# Computed outward shift of the neighbours, gap between filled and empty levels, maximum shift of a host atom and defect formation energy, tellurium vacancies

Calculated values of outward shift of the neighbours, gap between filled and empty levels, maximum shift of a host atom and defect formation energy follow for 9 tellurium vacancies. Method: LDA. Program: CP2K 2026.2.

```
crystal	crystal structure	defect	mean outward shift of neighbours (Å)	gap between filled and empty levels (eV)	max. shift of a host atom (Å)	defect formation energy (eV)
Zn2TeSe	R3m	Te vacancy, +0.5% biaxial strain in the (0001) plane, cell of 27 atoms	-0.40	0.98	0.8	3.077
MgZn2Cd2Te5	R3m	Te vacancy (next to 1 Mg and 3 Zn), cell of 29 atoms	-0.34	0.94	1.0	3.388
MoTeSe	Cm	Te vacancy (site 1 of 4), cell of 23 atoms	-0.09	0.17	0.2	2.298
AgInTe2	P-4m2	Te vacancy, cell of 31 atoms	0.00	0.15	0.7	2.178
GeSb2Te4	R3m	Te vacancy (next to 3 Sb), cell of 27 atoms	-0.10	0.14	0.2	1.582
GeBi2Sb2Te7	P3m1	Te vacancy (site 5 of 7), cell of 35 atoms	-0.04	0.13	0.3	2.097
Ge2TeS	Pm	Te vacancy, cell of 31 atoms	-0.16	0.11	0.6	1.657
BiSb3Te6	R3m	Te vacancy (site 4 of 6), cell of 29 atoms	-0.08	0.09	0.1	1.536
CdPbTeSe	R3m	Te vacancy, +3% biaxial strain in the (0001) plane, cell of 27 atoms	-0.18	0.00	0.6	1.895
```

The Te vacancy in Zn2TeSe has the largest gap between filled and empty levels in the table, at 0.98 eV, and the Te vacancy in CdPbTeSe the smallest, at 0.00 eV. The gap between filled and empty levels and the defect formation energy broadly rise together in this table. Not every pair follows the tendency. The Te vacancy in GeSb2Te4 has a larger gap between filled and empty levels than the Te vacancy in CdPbTeSe (0.14 eV and 0.00 eV), but its defect formation energy is lower (1.582 eV and 1.895 eV).

The energies refer to neutral defects and to exchange of atoms with the pure elements.